# Calculated work function and density of states near the Fermi level for films with (001) faces

This report covers 10 films with (001) faces. Their work function and density of states near the Fermi level were obtained from PBE calculations carried out with VASP. The crystal structures were relaxed beforehand with PBEsol, a different method from the one used for these values.

\begin{tabular}{lrrrr}
\hline
crystal & crystal structure & film & work function (eV) & DOS within 0.2 eV of the Fermi level (states/eV per atom) \\
\hline
TiSe(001) & Pnma & 12.3 Å & 4.0 & 1.1 \\
NbH(001) & I4/mmm & 11.8 Å & 3.7 & 0.9 \\
Al4Cu(001) & I4/m & 3.9 Å & 4.3 & 0.8 \\
TiSiGe(001) & C2/c & 10.8 Å & 3.9 & 0.7 \\
YNi(001) & – & 11 Å, Ni at the surface & 3.1 & 0.6 \\
CoCuTe4(001) & P2\_1/c & 6.3 Å & 4.6 & 0.6 \\
ScSi(001) & Cmcm & 10.9 Å & 3.7 & 0.5 \\
ZrHfN2(001) & I4\_1/amd & 4.5 Å & 2.8 & 0.5 \\
CoNiSiGe(001) & P2\_1 & 13.6 Å & 4.7 & 0.4 \\
MgMnS2(001) & – & 10 Å, Mn at the surface & 4.1 & 0.1 \\
\hline
\end{tabular}

Sorted from the largest work function to the smallest work function, the list starts with CoNiSiGe(001) at 4.7 eV and ends with ZrHfN2(001) at 2.8 eV. Taken side by side, the density of states near the Fermi level and the work function of these crystals scatter without a clear pattern.